Calculated Young's modulus, minimum optical phonon frequency and volume per atom of crystals of space group P4/nmm

The table below lists the Young's modulus, minimum optical phonon frequency and volume per atom of 10 crystals of space group P4/nmm, which we calculate with MACE-MPA-0 in MACE 0.3.16.

| crystal | Young's modulus (GPa) | min. optical phonon at Γ (cm⁻¹) | volume per atom (Å³) |
|---|---|---|---|
| NbWC | 344.8 | 116.82 | 13.283 |
| CrMoN | 242.3 | 98.12 | 10.839 |
| TiNiSi | 191.3 | 155.98 | 13.426 |
| CrFeAs | 138.1 | 110.16 | 13.086 |
| TiVAs | 133.3 | 76.76 | 15.408 |
| KLaZrO4 | 108.5 | 36.38 | 16.540 |
| SmAuSi | 106.9 | 60.35 | 21.885 |
| LaNiBP | 101.2 | 65.42 | 16.733 |
| LaAgBiSb | 75.8 | 40.84 | 27.916 |
| CaHf2Pb2 | 40.9 | 27.81 | 28.450 |

Crystals with a higher Young's modulus tend to have a higher minimum optical phonon frequency as well, though the relation is not strict. The tendency does not hold for KLaZrO4 and LaNiBP. With 108.5 GPa against 101.2 GPa, KLaZrO4 has the higher Young's modulus, yet its minimum optical phonon frequency is lower: 36.38 cm⁻¹ against 65.42 cm⁻¹. Splitting the table, we find a mean minimum optical phonon frequency of 47.55 cm⁻¹ for the 3 crystals that contain lanthanum and of 92.29 cm⁻¹ for the rest.

The calculations do not establish that all of these crystals can be made. Several of them exist only in theory.